## Table of formation energy and mean nearest-neighbour distance for crystals of three elements

I ran PBEsol calculations in VASP 6.6.1 for 9 crystals of three elements and collected their formation energy and mean nearest-neighbour distance in the table below. The column with the mean atomic mass comes from the formula alone.

```json
[
  {"crystal": "Si3Sn2C3 (R3m)", "formation energy (eV/atom)": 1.13, "mean atomic mass (u)": 45, "mean nearest-neighbour distance (Å)": 2.057},
  {"crystal": "YZr3B8 (P6/mmm)", "formation energy (eV/atom)": -0.96, "mean atomic mass (u)": 37, "mean nearest-neighbour distance (Å)": 2.061},
  {"crystal": "CaCd2N2 (I4/mmm)", "formation energy (eV/atom)": 0.30, "mean atomic mass (u)": 59, "mean nearest-neighbour distance (Å)": 2.273},
  {"crystal": "ZrFe2C (Heusler)", "formation energy (eV/atom)": 0.71, "mean atomic mass (u)": 54, "mean nearest-neighbour distance (Å)": 2.418},
  {"crystal": "Al3Co2Rh (P-3m1)", "formation energy (eV/atom)": -0.76, "mean atomic mass (u)": 50, "mean nearest-neighbour distance (Å)": 2.458},
  {"crystal": "Fe5Ni4Pt (P4/mmm)", "formation energy (eV/atom)": -0.05, "mean atomic mass (u)": 71, "mean nearest-neighbour distance (Å)": 2.489},
  {"crystal": "Ge2SnPb (Pm)", "formation energy (eV/atom)": 0.19, "mean atomic mass (u)": 118, "mean nearest-neighbour distance (Å)": 2.609},
  {"crystal": "Ag2PdSn (P4/nmm)", "formation energy (eV/atom)": -0.21, "mean atomic mass (u)": 110, "mean nearest-neighbour distance (Å)": 2.790},
  {"crystal": "BaTaTe3 (P6_3/mmc)", "formation energy (eV/atom)": -0.81, "mean atomic mass (u)": 140, "mean nearest-neighbour distance (Å)": 2.980}
]
```

Mean atomic mass and mean nearest-neighbour distance broadly move together. Most crystals with a higher mean atomic mass also have a larger mean nearest-neighbour distance. I find that CaCd2N2 and Al3Co2Rh break the tendency. CaCd2N2 has the higher mean atomic mass (59 u to 50 u), while its mean nearest-neighbour distance, 2.273 Å, is smaller than that of Al3Co2Rh, 2.458 Å. No crystal in the table exceeds BaTaTe3 in mean nearest-neighbour distance (2.980 Å), and none falls below Si3Sn2C3 (2.057 Å).